Calculated values of surface energy and mean nearest-neighbour distance for 11 films that contain chlorine follow. Method: MACE-MPA-0. Program: MACE 0.3.16.

| crystal | crystal structure | film | surface energy (J/m²) | mean nearest-neighbour distance (Å) |
|---|---|---|---|---|
| Sr2CN2Cl2(100) | C2/m | 9.5 Å | 0.74 | 2.05 |
| Li5NCl2(11-20) | R-3m | 7.2 Å | 0.50 | 2.12 |
| Ti2NCl(10-10) | P-3m1 | 5.3 Å | 0.27 | 2.22 |
| LiCl(10-10) | wurtzite | 10.2 Å | 0.20 | 2.33 |
| YClO(100) | P4/nmm | 3.9 Å | 0.35 | 2.36 |
| LiInAsCl(11-20) | R3m | 6.3 Å | 0.43 | 2.47 |
| LaClO(100) | P4/nmm | 8.1 Å | 0.66 | 2.55 |
| SrClF(100) | P4/nmm | 8.3 Å | 0.39 | 2.60 |
| AgCl(001) | rock salt | 13.6 Å | 0.15 | 2.79 |
| Cs2PbCl6(110) | Fm-3m | 7.7 Å | 0.06 | 2.83 |
| Tl3ICl2(11-20) | P-6m2 | 4.6 Å | 0.08 | 3.06 |

Where the surface energy is higher, the mean nearest-neighbour distance is usually smaller. LaClO(100) has a higher surface energy than Ti2NCl(10-10) (0.66 J/m² against 0.27 J/m²). Its mean nearest-neighbour distance is nevertheless larger: 2.55 Å against 2.22 Å. SrClF(100) compared with LiCl(10-10) is an exception too. Although the surface energy of SrClF(100) is higher (0.39 J/m² against 0.20 J/m²), its mean nearest-neighbour distance is larger: 2.60 Å against 2.33 Å.